The table lists band gaps for 7 crystals of space group P4_32_12, calculated with PBE in the unnamed plane-wave code. Unlike the other columns, the mean atomic mass is taken from the formula.

| crystal | mean atomic mass (u) | band gap (eV) |
|---|---|---|
| BAs | 42.9 | 0.0 |
| Sb | 121.8 | 0.0 |
| C | 12.0 | 5.0 |
| SiO2 | 20.0 | 5.5 |
| Ge | 72.6 | 0.3 |
| CO2 | 14.7 | 6.6 |
| GaP | 50.3 | 0.6 |

A higher mean atomic mass tends to go with a smaller band gap, with some exceptions. Ge is an exception: its mean atomic mass is higher than that of BAs (72.6 u against 42.9 u), yet its band gap is larger (0.3 eV against 0.0 eV).